Below are volume per atom, heat capacity at 300 K and Grüneisen parameter of 6 crystals that contain aluminium. The values come from PBEsol calculations run in VASP.

```json
[
  {"crystal": "HfAl3", "structure": "Cu3Au type", "volume per atom (Å³)": 16.679, "isobaric heat capacity at 300 K (J/(K·mol of atoms))": 23, "Grüneisen parameter at 300 K": 1.7},
  {"crystal": "Al2Cu", "structure": "antifluorite", "volume per atom (Å³)": 15.672, "isobaric heat capacity at 300 K (J/(K·mol of atoms))": 23, "Grüneisen parameter at 300 K": 1.5},
  {"crystal": "AlGa2As3", "structure": "I-4m2", "volume per atom (Å³)": 22.794, "isobaric heat capacity at 300 K (J/(K·mol of atoms))": 23, "Grüneisen parameter at 300 K": 0.7},
  {"crystal": "Al2CoRu", "structure": "P4/mmm", "volume per atom (Å³)": 12.300, "isobaric heat capacity at 300 K (J/(K·mol of atoms))": 22, "Grüneisen parameter at 300 K": 1.7},
  {"crystal": "Al8RuOs3", "structure": "Immm", "volume per atom (Å³)": 13.758, "isobaric heat capacity at 300 K (J/(K·mol of atoms))": 22, "Grüneisen parameter at 300 K": 1.7},
  {"crystal": "AlBPN", "structure": "P3m1", "volume per atom (Å³)": 11.432, "isobaric heat capacity at 300 K (J/(K·mol of atoms))": 16, "Grüneisen parameter at 300 K": 0.7}
]
```

The largest volume per atom in the table belongs to AlGa2As3 (22.794 Å³), the smallest to AlBPN (11.432 Å³). Crystals with a larger volume per atom mostly have a higher heat capacity at 300 K as well.